Maximum atomic spin moments in a set of crystals of space group Cm

The maximum atomic spin moments shown here for 12 crystals of space group Cm were obtained by calculation, with PBE+U as the method and VASP 6.6.1 as the program. The column for mean atomic mass is determined by the formula alone, not by the calculations.

```json
[
  {"crystal": "V4CuO11", "mean atomic mass (u)": 27.7, "max. spin moment of an atom (μB)": 0.58},
  {"crystal": "Cs2VW3O12", "mean atomic mass (u)": 58.9, "max. spin moment of an atom (μB)": 0.98},
  {"crystal": "Na6Ni5Ag2O10", "mean atomic mass (u)": 35.1, "max. spin moment of an atom (μB)": 1.73},
  {"crystal": "Mg2Zn7NiO10", "mean atomic mass (u)": 36.2, "max. spin moment of an atom (μB)": 1.81},
  {"crystal": "Ni5B3O9F", "mean atomic mass (u)": 27.2, "max. spin moment of an atom (μB)": 1.81},
  {"crystal": "Co2NiPO7", "mean atomic mass (u)": 29.0, "max. spin moment of an atom (μB)": 3.00},
  {"crystal": "Cs6FeCoO5", "mean atomic mass (u)": 76.3, "max. spin moment of an atom (μB)": 3.65},
  {"crystal": "Mg8FeCoO10", "mean atomic mass (u)": 23.5, "max. spin moment of an atom (μB)": 3.72},
  {"crystal": "Mn3Zn5O8", "mean atomic mass (u)": 38.7, "max. spin moment of an atom (μB)": 4.56},
  {"crystal": "Ca5Mn4O9", "mean atomic mass (u)": 31.3, "max. spin moment of an atom (μB)": 4.61},
  {"crystal": "Ti2MnCu2F14", "mean atomic mass (u)": 28.6, "max. spin moment of an atom (μB)": 4.67},
  {"crystal": "NbMn7O12", "mean atomic mass (u)": 33.5, "max. spin moment of an atom (μB)": 4.67}
]
```

By maximum atomic spin moment alone, Cs6FeCoO5 (3.65 μB) and Mg8FeCoO10 (3.72 μB) are hard to tell apart. Their mean atomic masses, 76.3 u and 23.5 u, are clearly different. In this set, the mean atomic mass does not follow the maximum atomic spin moment in any recognisable way. Averaged over the 4 crystals that contain manganese, the maximum atomic spin moment comes to 4.63 μB. For the remaining crystals the mean is 2.16 μB.